Table of electron affinity, ionisation energy and band gap for films that contain zinc

This report covers 17 films that contain zinc. Their electron affinity, ionisation energy and band gap were obtained from HSE06@PBE calculations carried out with GPAW. The crystal structures were relaxed beforehand with r2SCAN, a different method from the one used for these values.

```
crystal            crystal structure    film  electron affinity (eV)  ionisation energy (eV)  band gap (eV)
ZnF2(001)                     rutile   4.7 Å                   3.455                   9.702            6.2
ZnWO4(001)                      P2/c  12.3 Å                   4.378                   8.960            4.6
Zn3SeS2(11-20)                  P3m1   3.9 Å                   2.967                   6.793            3.8
ZnS(110)                 zinc blende   7.6 Å                   3.262                   6.892            3.6
MgZnSeS(11-20)                   R3m   8.1 Å                   3.240                   6.770            3.5
Zn2CdSeS2(100)                 I-4m2   4.0 Å                   3.277                   6.521            3.2
Zn2SnO4(010)                    Pbam  14.6 Å                   4.474                   7.600            3.1
Zn4TeSe2S(100)                 I-42m   5.7 Å                   3.335                   6.406            3.1
ZnCd2TeSe2(11-20)               P3m1   4.4 Å                   3.390                   6.174            2.8
ZnTe(10-10)                   P6_3mc   3.7 Å                   3.218                   5.974            2.8
Mg3ZnCd2Te6(010)                  Cm   6.8 Å                   3.247                   5.859            2.6
ZnSe(10-10)                 wurtzite  14.0 Å                   3.729                   6.332            2.6
Mg2Zn4Te3S3(010)                  Cm  12.4 Å                   3.373                   5.953            2.6
ZnHgS2(11-20)                    R3m   5.9 Å                   4.020                   6.554            2.5
ZnBeHgTe3(010)                    Cm   8.5 Å                   3.267                   5.605            2.3
ZnCd2Te3(100)                   Imm2   6.7 Å                   3.417                   5.703            2.3
ZnCdHgTe3(100)                  Imm2   9.0 Å                   3.728                   5.496            1.8
```

In the band gap column the two ends are ZnF2(001) and ZnCdHgTe3(100): ZnF2(001) has the largest band gap with 6.2 eV, and ZnCdHgTe3(100) the smallest band gap with 1.8 eV. There is a tendency in the table: a higher ionisation energy mostly comes with a larger band gap. An example that breaks the trend is ZnHgS2(11-20), which has a higher ionisation energy than ZnTe(10-10) (6.554 eV and 5.974 eV) but a band gap that is smaller (2.5 eV and 2.8 eV). Another exception appears when Zn2SnO4(010) is compared with MgZnSeS(11-20). Although Zn2SnO4(010) has the higher ionisation energy of the two (7.600 eV versus 6.770 eV), its band gap of 3.1 eV is smaller than the value of 3.5 eV found for MgZnSeS(11-20). If we split the table into the 3 crystals that contain mercury and the rest, the mean band gap comes out at 2.2 eV and 3.3 eV respectively.